The volume per atom and density given here for 19 crystals that contain strontium are calculated values, obtained with PBE in VASP 6.6.1. The mean atomic mass listed in the table is obtained from the formula alone.

\begin{tabular}{lrrrr}
\hline
crystal & structure & volume per atom (Å³) & mean atomic mass (u) & density (g/cm³) \\
\hline
SrMgB8 & Pmn2\_1 & 9.94 & 20 & 3.3 \\
Sr2H3NO6 & P-62m & 11.65 & 24 & 3.4 \\
Sr3As4P2I4 & P3m1 & 37.20 & 87 & 3.9 \\
Sr5Ge3H & I4/mcm & 29.23 & 73 & 4.1 \\
SrCaNb2O6 & P4mm & 13.30 & 41 & 5.1 \\
Sr3MgNb2O9 & P-3m1 & 13.16 & 41 & 5.2 \\
Sr2Pb2As3Cl3 & Cm & 29.33 & 92 & 5.2 \\
BaSrTi2O6 & I4mm & 12.91 & 42 & 5.4 \\
BaSrIn4As4 & P-3m1 & 30.39 & 98 & 5.4 \\
Sr2YSbO6 & I4/m & 14.46 & 48 & 5.5 \\
RbSrLaTeO6 & F-43m & 16.03 & 54 & 5.5 \\
Sr2LaRuO6 & R-3 & 15.09 & 51 & 5.6 \\
Sr4ZrHf2NbO12 & I4/mmm & 14.08 & 54 & 6.4 \\
Ba2SrIrO6 & Fm-3m & 16.29 & 65 & 6.6 \\
SrCu4TeC & R3m & 17.15 & 69 & 6.7 \\
SrTiSnPbO6 & R3m & 13.20 & 56 & 7.0 \\
SrHfSb2Se2 & P4mm & 26.21 & 111 & 7.0 \\
SrAg4Sb2 & R-3m & 23.98 & 109 & 7.5 \\
SrSnPb2 & P4/mmm & 31.24 & 155 & 8.2 \\
\hline
\end{tabular}

A general tendency is observed for the volume per atom and the mean atomic mass to rise together. The tendency is not followed by Sr3As4P2I4 and SrHfSb2Se2. Although the volume per atom of Sr3As4P2I4 is larger (37.20 Å³ against 26.21 Å³), its mean atomic mass is lower than that of SrHfSb2Se2 (87 u against 111 u). Likewise, Sr2YSbO6 is found to have a larger volume per atom than SrTiSnPbO6, 14.46 Å³ as opposed to 13.20 Å³, while its mean atomic mass is nevertheless lower, with 48 u for Sr2YSbO6 and 56 u for SrTiSnPbO6.